# A comparison of mean nearest-neighbour distance and density across crystals of space group P3m1

The table below lists the mean nearest-neighbour distance and density of 10 crystals of space group P3m1, as calculated with PBEsol in VASP. The column of mean atomic mass is obtained from the formula of each crystal rather than from the calculations.

| crystal | mean nearest-neighbour distance (Å) | density (g/cm³) | mean atomic mass (u) |
|---|---|---|---|
| CdHg2Se3 | 2.651 | 7.222 | 125.1 |
| GaAuAsP | 2.381 | 7.181 | 93.1 |
| NiPd2WSi2 | 2.523 | 10.652 | 85.3 |
| AlIn2SbAs4 | 2.610 | 5.101 | 84.8 |
| Si5Sn3 | 2.448 | 4.116 | 62.1 |
| In4B4AsP3N4 | 1.819 | 5.396 | 45.4 |
| Ti5TaAl2C4 | 2.226 | 5.768 | 43.5 |
| YScGa2N4 | 2.013 | 5.015 | 41.2 |
| ScAl2Ga3N6 | 1.935 | 4.707 | 32.7 |
| MoSi3C4 | 1.903 | 4.328 | 28.5 |

Within this set, the highest density belongs to NiPd2WSi2 (10.652 g/cm³), while the lowest density is found for Si5Sn3 (4.116 g/cm³). As a rule, though with some exceptions, the crystals with a higher mean atomic mass are also those with a higher density. One departure concerns Si5Sn3 and YScGa2N4. With a mean atomic mass of 62.1 u, Si5Sn3 exceeds YScGa2N4 (41.2 u), while its density, at 4.116 g/cm³, is lower than that of YScGa2N4, at 5.015 g/cm³. The atoms of Si5Sn3 take up more room than those of YScGa2N4, at 25.04 Å³ per atom compared with 13.63 Å³. Because density equals the mean atomic mass divided by the volume per atom, this is sufficient to make Si5Sn3 the less dense of the two, even though its atoms are heavier. Although the mean atomic mass of NiPd2WSi2 (85.3 u) is close to that of AlIn2SbAs4 (84.8 u), their density differs markedly: 10.652 g/cm³ against 5.101 g/cm³.